The table below lists the calculated change in volume per atom, distance to the site's neighbours and substitution energy of 12 nitrogen-doped crystals, obtained with r2SCAN in VASP.

| crystal | crystal structure | defect | change in volume (%) | mean distance to neighbours (Å) | substitution energy (eV) |
|---|---|---|---|---|---|
| GaAgO2 | R-3m | N-doped, cell of 28 atoms | 0.0 | 1.98 | 4.5 |
| VC | rock salt | N-doped, cell of 32 atoms | -0.1 | 2.13 | -1.3 |
| IrO2 | Pa-3 | N-doped, cell of 24 atoms | -0.1 | 1.95 | 1.9 |
| Si4Ge2SnC3 | P3m1 | N-doped, cell of 30 atoms | -0.1 | 1.82 | -0.2 |
| Si5C | I-4m2 | N-doped, cell of 30 atoms | -0.2 | 2.07 | -0.2 |
| Nb2PC | P6_3/mmc | N-doped, cell of 32 atoms | -0.2 | 2.23 | -0.5 |
| ZrTa2C3 | P-3m1 | N-doped, cell of 36 atoms | -0.3 | 2.32 | -1.5 |
| Hf3TiC4 | Pm-3m | N-doped, cell of 32 atoms | -0.4 | 2.29 | -2.3 |
| Nb2InC | P6_3/mmc | N-doped, cell of 32 atoms | -0.4 | 2.18 | -0.7 |
| Zr3NbC4 | R-3m | N-doped, cell of 32 atoms | -0.5 | 2.34 | -2.2 |
| MoSiC2 | P6_3mc | N-doped, cell of 32 atoms | -0.6 | 1.99 | -1.6 |
| ScB2 | P6/mmm | N-doped, cell of 24 atoms | -1.9 | 1.83 | 0.7 |

In this set the substitution energy and the distance to the site's neighbours pull in opposite directions: where the substitution energy is higher, the distance to the site's neighbours is mostly smaller. N-doped Nb2PC does not fit this tendency: its substitution energy is higher than that of N-doped MoSiC2 (-0.5 eV against -1.6 eV), yet its distance to the site's neighbours is larger (2.23 Å against 1.99 Å). Splitting the table helps here: the 9 crystals that contain carbon average -1.2 eV in substitution energy, the remaining ones 2.4 eV. Defect energies are given for neutral defects, with atoms exchanged with the pure elements.